## Point defects in crystals that contain oxygen: distance to the site's neighbours and change in volume per atom

Listed: 10 point defects in crystals that contain oxygen, with their distance to the site's neighbours and change in volume per atom from PBEsol calculations in the unnamed code.

```
crystal  crystal structure                                           defect  mean distance to neighbours (Å)  change in volume (%)
HfSiO4                Cmmm                                            25% P                             2.34                 17.38
RuWO5                 Amm2  20% N, +0.75% biaxial strain in the (100) plane                             1.88                  0.15
Ta2O5                 Pmmn                                         12.5% Lu                             2.15                  3.12
Si2N2O              Cmc2_1                        W-doped, cell of 60 atoms                             1.94                  1.56
SiO2                P3_221                       Pd-doped, cell of 54 atoms                             1.90                  1.63
Cu2O                 Pn-3m                       Mn-doped, cell of 48 atoms                             1.87                  0.58
ScAlO3                 R3c                                         12.5% Pb                             2.27                  6.04
TiO2              P4_2/mnm                       Sr-doped, cell of 48 atoms                             2.32                  3.85
FeAl2O4             spinel                       Au-doped, cell of 28 atoms                             2.15                  2.86
BaCu3O4               Cmmm                                         16.7% Li                             1.98                 -1.16
```

The change in volume per atom tends to be larger where the distance to the site's neighbours is larger. An exception: the distance to the site's neighbours of BaCu3O4 with 16.7% Li is larger than that of Pd-doped SiO2 (1.98 Å against 1.90 Å), but its change in volume per atom is smaller (-1.16 % against 1.63 %). Of all entries, HfSiO4 with 25% P has the largest change in volume per atom and BaCu3O4 with 16.7% Li the smallest: 17.38 % and -1.16 %.